**Worked example: minimum optical phonon frequency, formation energy, maximum zone-centre phonon frequency without LO shift and mean nearest-neighbour distance of crystals of two elements**

This exercise uses 10 crystals of two elements. Their minimum optical phonon frequency, formation energy, maximum zone-centre phonon frequency without LO shift and mean nearest-neighbour distance come from calculations with MACE-MPA-0 in MACE 0.3.16.

```
crystal   structure  min. optical phonon at Γ (cm⁻¹)  formation energy (eV/atom)  max. phonon at Γ, no LO shift (cm⁻¹)  mean nearest-neighbour distance (Å)
Ta7W          Im-3m                            89.31                      -0.019                                157.50                                2.855
NiAg9         P-6m2                            20.68                       0.076                                185.76                                2.851
TaGa           Cmmm                            61.41                      -0.133                                195.56                                2.808
CuSb4          Ccce                            24.26                       0.140                                125.41                                2.773
Pd3Ru    Cu3Au type                           118.28                       0.205                                188.54                                2.762
Ge3Pb         P-6m2                            24.49                       0.159                                245.74                                2.540
Ge7Sn         P-43m                            65.04                       0.029                                251.85                                2.507
Nb2S5            C2                            35.62                      -0.665                                393.75                                2.319
Zr6C5          C2/m                           170.88                      -0.871                                628.60                                2.269
AlB2         P6/mmm                           244.99                      -0.065                                637.53                                1.938
```

Ta7W has the largest mean nearest-neighbour distance in the table, 2.855 Å. The smallest mean nearest-neighbour distance belongs to AlB2, with 1.938 Å. The mean nearest-neighbour distance and the maximum zone-centre phonon frequency without LO shift mostly move in opposite ways. A crystal with a larger mean nearest-neighbour distance usually has a lower maximum zone-centre phonon frequency without LO shift. The trend fails for NiAg9 and CuSb4. Their mean nearest-neighbour distance values are 2.851 Å and 2.773 Å. Their maximum zone-centre phonon frequency without LO shift values are 185.76 cm⁻¹ and 125.41 cm⁻¹. The maximum zone-centre phonon frequency without LO shift of NiAg9 is higher, although its mean nearest-neighbour distance is larger.